### The band gap, mean nearest-neighbour distance, formation energy and density of crystals that contain antimony

The table below lists the band gap, mean nearest-neighbour distance, formation energy and density of 7 crystals that contain antimony, all calculated with PBEsol in GPAW.

| crystal | structure | band gap (eV) | mean nearest-neighbour distance (Å) | formation energy (eV/atom) | density (g/cm³) |
|---|---|---|---|---|---|
| PdSb | zinc blende | 0.0 | 2.5612 | 0.016 | 7.32 |
| In4SbAs3 | Cm | 0.0 | 2.6476 | -0.160 | 5.66 |
| Ni3Pd3Sb2 | I-4m2 | 0.0 | 2.6543 | -0.253 | 10.74 |
| Al3GaSbAs3 | Imm2 | 0.2 | 2.4874 | -0.303 | 4.23 |
| Al8SbAs6P | Pmm2 | 0.9 | 2.4500 | -0.394 | 3.64 |
| Zr2Co2SbAs | R3m | 1.1 | 2.4998 | -0.872 | 8.05 |
| Ta2NbSbO10 | Pm | 2.0 | 1.8693 | -2.325 | 5.31 |

Crystals whose formation energy is higher mostly turn out to have a smaller band gap.

With PBEsol, calculated band gaps tend to be smaller than the measured values.